Crystals that contain indium, calculated band gaps

The table below lists the band gaps of 9 crystals that contain indium, as calculated with r2SCAN in GPAW 26.7.0. Relaxation of the crystal structures had been carried out with LDA in advance. The values of the mean atomic mass follow directly from the chemical formula and are not calculated results.

```
crystal,structure,mean atomic mass (u),band gap (eV)
InIrBi,half-Heusler,172.0,0.0
ScInSe3,P6_3/mmc,79.3,0.7
ScZrInCo2,Cmmm,73.8,0.0
InP,wurtzite,72.9,1.4
Al2GaInSe6,R3,71.2,0.9
Y3AlGaIn3N8,Cm,51.2,1.6
GaInO3,R32,46.5,2.5
InAlN2,R3m,42.5,1.3
NaInF4,R-3m,35.6,5.3
```

For most entries, a larger band gap is accompanied by a lower mean atomic mass. An exception is found in Y3AlGaIn3N8 and InAlN2: Y3AlGaIn3N8 has the larger band gap of the two (1.6 eV against 1.3 eV), yet its mean atomic mass is higher than that of InAlN2 (51.2 u against 42.5 u).